We calculated the minimum direct gap and density of 14 crystals of three elements with PBE. The runs were done in VASP. The table below collects the results.

<table>
<tr><th>crystal</th><th>structure</th><th>minimum direct gap (eV)</th><th>density (g/cm³)</th></tr>
<tr><td>Sr2ZrO4</td><td>I4/mmm</td><td>3.348</td><td>5.0</td></tr>
<tr><td>In2PCl</td><td>Pmn2_1</td><td>0.468</td><td>4.7</td></tr>
<tr><td>Ga3AlN4</td><td>R-3m</td><td>1.429</td><td>6.4</td></tr>
<tr><td>YTaO4</td><td>C2/m</td><td>4.345</td><td>5.9</td></tr>
<tr><td>ScSbO4</td><td>Cmmm</td><td>1.437</td><td>5.2</td></tr>
<tr><td>B4Sb3As</td><td>P-4m2</td><td>0.680</td><td>5.8</td></tr>
<tr><td>LaSc3O6</td><td>R3</td><td>4.249</td><td>4.7</td></tr>
<tr><td>Be3CdS4</td><td>P3m1</td><td>1.940</td><td>3.3</td></tr>
<tr><td>PbTiO3</td><td>I4/mcm</td><td>1.593</td><td>8.1</td></tr>
<tr><td>SnPb2O4</td><td>I4/mmm</td><td>2.053</td><td>9.0</td></tr>
<tr><td>BaHfS3</td><td>I4/mcm</td><td>1.300</td><td>5.5</td></tr>
<tr><td>BeCd3O4</td><td>Cm</td><td>0.254</td><td>6.1</td></tr>
<tr><td>Mg5Zn3O8</td><td>R3m</td><td>1.837</td><td>4.7</td></tr>
<tr><td>TiSiC2</td><td>Pm</td><td>1.286</td><td>3.5</td></tr>
</table>

We find no clear trend between the minimum direct gap and the density. YTaO4 has the largest minimum direct gap in the table, at 4.345 eV. BeCd3O4 has the smallest, at 0.254 eV. The mean minimum direct gap is 2.389 eV over the 8 crystals that contain oxygen. It is 1.184 eV over the remaining crystals.